For 14 crystals of three elements, the density and volume per atom were calculated with PBE in VASP 6.6.1. The values are given below. The column of mean atomic mass was obtained from the formula alone.

```
crystal          structure  mean atomic mass (u)  density (g/cm³)  volume per atom (Å³)
Sn2Sb2Te            P6/mmm                   122             6.17                 32.78
Cd3TeSe2              P6mm                   104             6.24                 27.62
BeAu2S2             P4/mmm                    93             6.18                 25.11
NbAgCl3   cubic perovskite                    61             4.13                 24.67
La2TaO2             P6/mmm                    98             7.51                 21.71
NaHgF3    cubic perovskite                    56             4.89                 19.05
ScPt3S               P-6m2                   132            11.80                 18.64
Be4PtGe3             P-43m                    56             5.02                 18.56
TaAgS2               P-3m1                    88             8.02                 18.28
MgSi3N              P6/mmm                    25             2.43                 16.74
LuBeSi4              P-3m1                    49             5.18                 15.84
Co2NiSi6             P-3m1                    38             4.92                 12.94
MgZn2O3             P6_3mc                    34             4.56                 12.33
BeB3N3                P6mm                    12             1.83                 10.82
```

As a rule, the mean atomic mass rises with the volume per atom in this table. BeAu2S2 and ScPt3S run against this. BeAu2S2 has the larger volume per atom (25.11 Å³ against 18.64 Å³), but its mean atomic mass, 93 u, is lower than the 132 u of ScPt3S. The tendency is also not followed by NaHgF3 when compared with TaAgS2. Although a larger volume per atom is recorded for NaHgF3 (19.05 Å³, against 18.28 Å³ for TaAgS2), its mean atomic mass of 56 u is lower than that of TaAgS2, which is 88 u. A mean volume per atom of 15.17 Å³ is found for the 3 crystals that contain silicon, against 20.87 Å³ for the rest. ScPt3S (volume per atom 18.64 Å³, mean atomic mass 132 u) and Be4PtGe3 (volume per atom 18.56 Å³, mean atomic mass 56 u) match in the one property but not in the other. The largest volume per atom in the table is found for Sn2Sb2Te (32.78 Å³), the smallest for BeB3N3 (10.82 Å³).